## Calculated mean nearest-neighbour distance and density for crystals of space group I-4m2

The table lists the mean nearest-neighbour distance and density of 17 crystals of space group I-4m2, as calculated with PBE in Quantum ESPRESSO 7.5. Values of the mean atomic mass derive from the formula rather than from the calculations.

| crystal | mean atomic mass (u) | mean nearest-neighbour distance (Å) | density (g/cm³) |
|---|---|---|---|
| LuNbSi2O8 | 38 | 1.72 | 5.713 |
| KGaF4 | 31 | 1.98 | 2.965 |
| Ti2Mo2CN | 52 | 2.03 | 6.812 |
| AlIn2N3 | 50 | 2.05 | 5.901 |
| Ge2Sn3C | 86 | 2.49 | 5.711 |
| Si2Ge3Pb | 80 | 2.50 | 5.259 |
| ZnCd2Se3 | 88 | 2.59 | 5.310 |
| SrZnPdSi2 | 63 | 2.63 | 5.587 |
| Cd3TeS2 | 88 | 2.64 | 5.000 |
| GaIn2SbAs2 | 95 | 2.65 | 5.315 |
| ZrHfSe4 | 98 | 2.67 | 5.949 |
| CdHg4Se5 | 131 | 2.71 | 7.112 |
| ZnHg2Te2Se | 133 | 2.71 | 6.860 |
| GeSn2 | 103 | 2.73 | 5.344 |
| SnBiSbS4 | 83 | 2.78 | 5.294 |
| CdHg2Te2Se | 141 | 2.80 | 6.764 |
| Sr2InCdBi4 | 155 | 3.33 | 8.006 |

Crystals with a higher mean atomic mass tend to have a larger mean nearest-neighbour distance as well. This does not hold for GaIn2SbAs2 and SnBiSbS4. The mean atomic mass of GaIn2SbAs2 is higher, 95 u against 83 u, while its mean nearest-neighbour distance is smaller, 2.65 Å against 2.78 Å. Among the crystals listed, the mean nearest-neighbour distance is largest for Sr2InCdBi4 at 3.33 Å and smallest for LuNbSi2O8 at 1.72 Å.